We calculated the band gaps of 15 crystals that contain germanium with vdW-DF in SIESTA. The table collects the results. Structural relaxation was carried out beforehand with rev-vdW-DF2. Mean atomic masses are obtained from the formulas alone and are not results of the calculations.

```
crystal      structure  band gap (eV)  mean atomic mass (u)
GeF2              Pnma           4.26                  36.9
Mg3GeO4             Cm           2.18                  26.2
GeSn3O4             Cm           1.48                  61.6
Ge2SeS          Pmc2_1           1.02                  64.1
Sc2Ge2Te5        P-3m1           0.69                  97.0
Zn3GeO4            R3m           0.44                  41.6
GeBiSbTe4          R3m           0.27                 130.5
Ge3SnTe4            Pm           0.15                 105.9
Si4Ge3PbC2         R3m           0.00                  56.1
Si5Ge3Sn3C5       P3m1           0.00                  48.4
Ge2As2Te5         P3m1           0.00                 103.7
Ge2C3              R3m           0.00                  36.3
HgGeS2           P-6m2           0.00                  84.3
ZrSi4Ge3C2         R3m           0.00                  44.5
Si3GeC4           Pmm2           0.00                  25.6
```

In this set, the band gap does not follow the mean atomic mass in any clear way. Nearly equal mean atomic mass does not imply similar band gap: GeF2 and Ge2C3 have 36.9 u and 36.3 u, but 4.26 eV and 0.00 eV.